This table covers 14 crystals of space group P-4m2. Their volume per atom, transverse speed of sound and elastic constant C33 come from PET-OMat-S calculations run in UPET.

| crystal | volume per atom (Å³) | transverse speed of sound (km/s) | C33 (GPa) |
|---|---|---|---|
| Cd2TeSe | 33.05 | 1.6 | 50.17 |
| Ge2SnPb | 31.77 | 1.9 | 60.28 |
| In2AsP | 28.02 | 2.4 | 77.42 |
| Zn2TeSe | 26.55 | 2.1 | 66.21 |
| MgHgS2 | 24.91 | 1.9 | 61.73 |
| Cu3Ag3N2 | 17.00 | 1.9 | 164.70 |
| TaW7 | 16.66 | 2.5 | 508.54 |
| B2SbAs | 16.16 | 4.1 | 208.10 |
| CdSnN2 | 16.06 | 2.8 | 167.93 |
| Y2O3 | 15.86 | 3.5 | 219.13 |
| FeNi3PdPt3 | 13.42 | 2.3 | 269.39 |
| NbFeN2 | 11.73 | 2.0 | 176.87 |
| Mg2Co3Ni3C2 | 10.87 | 3.5 | 336.96 |
| GeC3 | 8.73 | 6.3 | 609.19 |

Crystals with a higher elastic constant C33 mostly have a smaller volume per atom. The tendency fails for TaW7 and NbFeN2. Although TaW7 has the higher elastic constant C33, 508.54 GPa against 176.87 GPa, its volume per atom of 16.66 Å³ is larger than the 11.73 Å³ of NbFeN2. Of all entries, GeC3 reaches the highest elastic constant C33 (609.19 GPa) and Cd2TeSe the lowest (50.17 GPa).